This table gives calculated product of resistivity and mean free path and mean nearest-neighbour distance for 17 crystals of three elements. The method is r2SCAN, and the program is the unnamed code. Unlike the other columns, the mean atomic mass comes from the chemical formula, not from the calculations.

```json
[
  {"crystal": "NbRuN2 (P-6m2)", "mean atomic mass (u)": 55.5, "resistivity × mean free path (×10⁻¹⁶ Ω m²)": 7.77, "mean nearest-neighbour distance (Å)": 2.180},
  {"crystal": "WSiC2 (P3m1)", "mean atomic mass (u)": 59.0, "resistivity × mean free path (×10⁻¹⁶ Ω m²)": 17.46, "mean nearest-neighbour distance (Å)": 1.925},
  {"crystal": "Sr3MgO (Pm-3m)", "mean atomic mass (u)": 60.6, "resistivity × mean free path (×10⁻¹⁶ Ω m²)": 21.44, "mean nearest-neighbour distance (Å)": 2.873},
  {"crystal": "TaVN2 (P-6m2)", "mean atomic mass (u)": 65.0, "resistivity × mean free path (×10⁻¹⁶ Ω m²)": 23.46, "mean nearest-neighbour distance (Å)": 2.124},
  {"crystal": "LaAl2As2 (P-3m1)", "mean atomic mass (u)": 68.5, "resistivity × mean free path (×10⁻¹⁶ Ω m²)": 12.47, "mean nearest-neighbour distance (Å)": 2.630},
  {"crystal": "ScInCu2 (Heusler)", "mean atomic mass (u)": 71.7, "resistivity × mean free path (×10⁻¹⁶ Ω m²)": 13.37, "mean nearest-neighbour distance (Å)": 2.755},
  {"crystal": "Ru2SiGe3 (P3m1)", "mean atomic mass (u)": 74.7, "resistivity × mean free path (×10⁻¹⁶ Ω m²)": 20.84, "mean nearest-neighbour distance (Å)": 2.428},
  {"crystal": "Al2NiPt (Heusler)", "mean atomic mass (u)": 76.9, "resistivity × mean free path (×10⁻¹⁶ Ω m²)": 7.91, "mean nearest-neighbour distance (Å)": 2.576},
  {"crystal": "TiGeSb (P4/nmm)", "mean atomic mass (u)": 80.8, "resistivity × mean free path (×10⁻¹⁶ Ω m²)": 17.00, "mean nearest-neighbour distance (Å)": 2.739},
  {"crystal": "In3CoNi2 (Cmmm)", "mean atomic mass (u)": 86.8, "resistivity × mean free path (×10⁻¹⁶ Ω m²)": 13.02, "mean nearest-neighbour distance (Å)": 2.583},
  {"crystal": "HfTa2C3 (I4/mmm)", "mean atomic mass (u)": 96.1, "resistivity × mean free path (×10⁻¹⁶ Ω m²)": 9.23, "mean nearest-neighbour distance (Å)": 2.234},
  {"crystal": "Ti2TaRu3 (P4/mmm)", "mean atomic mass (u)": 96.6, "resistivity × mean free path (×10⁻¹⁶ Ω m²)": 15.78, "mean nearest-neighbour distance (Å)": 2.672},
  {"crystal": "HfNbSi (Ima2)", "mean atomic mass (u)": 99.8, "resistivity × mean free path (×10⁻¹⁶ Ω m²)": 14.38, "mean nearest-neighbour distance (Å)": 2.662},
  {"crystal": "In3NiPd (P3m1)", "mean atomic mass (u)": 101.9, "resistivity × mean free path (×10⁻¹⁶ Ω m²)": 15.07, "mean nearest-neighbour distance (Å)": 2.694},
  {"crystal": "ZrPdTe4 (P-3m1)", "mean atomic mass (u)": 118.0, "resistivity × mean free path (×10⁻¹⁶ Ω m²)": 55.36, "mean nearest-neighbour distance (Å)": 2.805},
  {"crystal": "In2AgAu2 (P-3m1)", "mean atomic mass (u)": 146.3, "resistivity × mean free path (×10⁻¹⁶ Ω m²)": 15.06, "mean nearest-neighbour distance (Å)": 2.781},
  {"crystal": "TaW2Mo (P4mm)", "mean atomic mass (u)": 161.1, "resistivity × mean free path (×10⁻¹⁶ Ω m²)": 8.91, "mean nearest-neighbour distance (Å)": 2.753}
]
```

No clear connection between the mean nearest-neighbour distance and the product of resistivity and mean free path appears among these crystals. ZrPdTe4 and In2AgAu2 have nearly the same mean nearest-neighbour distance, 2.805 Å and 2.781 Å, but clearly different products of resistivity and mean free path: 55.36 ×10⁻¹⁶ Ω m² and 15.06 ×10⁻¹⁶ Ω m².